Table of net spin moment per atom, density and mean nearest-neighbour distance for crystals of space group Immm

This table holds calculated values of the net spin moment per atom, density and mean nearest-neighbour distance for 9 crystals of space group Immm. The calculations were done in Quantum ESPRESSO 7.5 at the PBEsol level. Unlike the other columns, the mean atomic mass needs no calculation of the crystal. The formula fixes it.

```
crystal	net moment per atom (μB)	mean atomic mass (u)	density (g/cm³)	mean nearest-neighbour distance (Å)
Mn2CoO3	1.9	36	6.2	2.1206
Co2Cu3	0.7	62	9.3	2.3975
Mn3P4	0.6	41	5.5	2.3618
Hf3Ti3Cr2N8	0.3	56	9.2	2.0859
Zr2Ti2CrN5	0.3	40	6.5	2.1325
Fe2MoB4	0.2	36	7.4	1.9287
Ca2CoO3	0.2	31	4.4	2.0076
Sc3FeC4	0.1	30	4.6	1.8587
Nb2VRuO8	0.0	39	5.9	1.9663
```

The largest mean nearest-neighbour distance in the table belongs to Co2Cu3 (2.3975 Å). The smallest mean nearest-neighbour distance belongs to Sc3FeC4 (1.8587 Å). There is a general tendency for the mean nearest-neighbour distance to be larger in crystals whose net spin moment per atom is larger. Not every pair follows this. Although Mn2CoO3 has a larger net spin moment per atom than Mn3P4 (1.9 μB against 0.6 μB), its mean nearest-neighbour distance is smaller (2.1206 Å against 2.3618 Å).